Calculated formation energy, maximum atomic spin moment, density and lattice parameter a of 8 crystals of space group P312 are collected in the table. All values were obtained with HSE06 in the unnamed plane-wave code.

```
crystal	formation energy (eV/atom)	max. spin moment of an atom (μB)	density (g/cm³)	a (Å)
KNaMnCl6	-1.410	3.24	2.080	6.78
KMnAgCl6	-1.109	3.27	2.631	6.76
KLiMnCl6	-1.414	3.24	2.153	6.36
SrReTeO6	-1.633	0.71	6.226	5.39
SrMnTeO6	-1.828	2.75	5.042	5.07
SrMnWO6	-2.300	2.75	5.872	5.06
TiAl10W	-0.197	0.91	4.447	4.91
SrMnSO6	-1.737	2.71	4.308	4.74
```

Values of the lattice parameter a lie between 4.74 Å, for SrMnSO6, and 6.78 Å, for KNaMnCl6. Crystals with a larger maximum atomic spin moment tend to have a larger lattice parameter a as well. The trend does not hold for SrMnWO6 and SrReTeO6. Although the maximum atomic spin moment of SrMnWO6 is larger (2.75 μB compared with 0.71 μB), its lattice parameter a is smaller, at 5.06 Å against 5.39 Å. These calculations do not establish that every listed crystal can be made. Some are known only on paper.